## Crystals of two elements compared by minimum direct gaps

Listed below are 14 crystals of two elements together with their minimum direct gaps, as calculated in Quantum ESPRESSO at the revPBE+D3(BJ) level. The crystal structures had been relaxed beforehand with a different method, PBE. The column of mean atomic masses needs no calculation, since it comes straight from the formula.

```
crystal  structure  minimum direct gap (eV)  mean atomic mass (u)
SiO2        rutile                     5.13                    20
SiC            R3m                     3.13                    20
Si3N4        Fd-3m                     3.41                    20
Si3N4         P31c                     4.77                    20
AlP       wurtzite                     2.39                    29
Si3N4       P6_3/m                     4.48                    20
Si3N4        I-43d                     4.25                    20
AlN       wurtzite                     4.12                    20
SiC         P6_3mc                     3.39                    20
Cs2Se         Pnma                     2.03                   115
CdS      rock salt                     1.71                    72
HgSb4       P2_1/c                     0.69                   138
BaTe     rock salt                     2.07                   132
Cs2Se     P6_3/mmc                     2.03                   115
```

As a general trend, a crystal with a larger minimum direct gap tends to have a lower mean atomic mass. The trend does not hold for BaTe and CdS. Although the minimum direct gap of BaTe is larger (2.07 eV against 1.71 eV), its mean atomic mass of 132 u is higher than the 72 u of CdS.